# Survey of density of states near the Fermi level, Fermi velocity and density across elemental crystals

This table reports calculated density of states near the Fermi level, Fermi velocity and density for 12 elemental crystals. All values come from r2SCAN+rVV10 calculations performed in VASP.

```
crystal  structure  DOS within 0.2 eV of the Fermi level (states/eV per atom)  mean Fermi velocity (×10⁵ m/s)  density (g/cm³)
K              bcc                                                      0.684                            9.15            0.872
Ti             bcc                                                      2.193                            3.06            4.659
In        I4_1/amd                                                      0.518                           13.56            7.106
Mo             bcc                                                      0.566                            8.36           10.208
W              bcc                                                      0.386                            8.62           19.481
Bi           Pm-3m                                                      0.526                           17.84           10.196
W              fcc                                                      1.225                            4.84           19.099
Te           Pm-3m                                                      0.555                           15.83            6.626
K              fcc                                                      0.730                            8.58            0.867
Au             bcc                                                      0.270                           14.70           18.726
Al             hcp                                                      0.380                           15.27            2.816
Ti             fcc                                                      1.553                            3.52            4.615
```

- In the majority of cases, the crystals of higher density of states near the Fermi level are those of lower Fermi velocity.
- An exception is Bi. Its density of states near the Fermi level (0.526 states/eV per atom) is higher than that of Au (0.270 states/eV per atom), yet its Fermi velocity, 17.84 ×10⁵ m/s, is higher than the 14.70 ×10⁵ m/s of Au.
- For W (bcc) the density of states near the Fermi level is 0.386 states/eV per atom, for Al it is 0.380 states/eV per atom, practically the same. Their Fermi velocity, however, is 8.62 ×10⁵ m/s and 15.27 ×10⁵ m/s respectively.
- Of all entries, Bi has the highest Fermi velocity and Ti (bcc) the lowest Fermi velocity, at 17.84 ×10⁵ m/s and 3.06 ×10⁵ m/s respectively.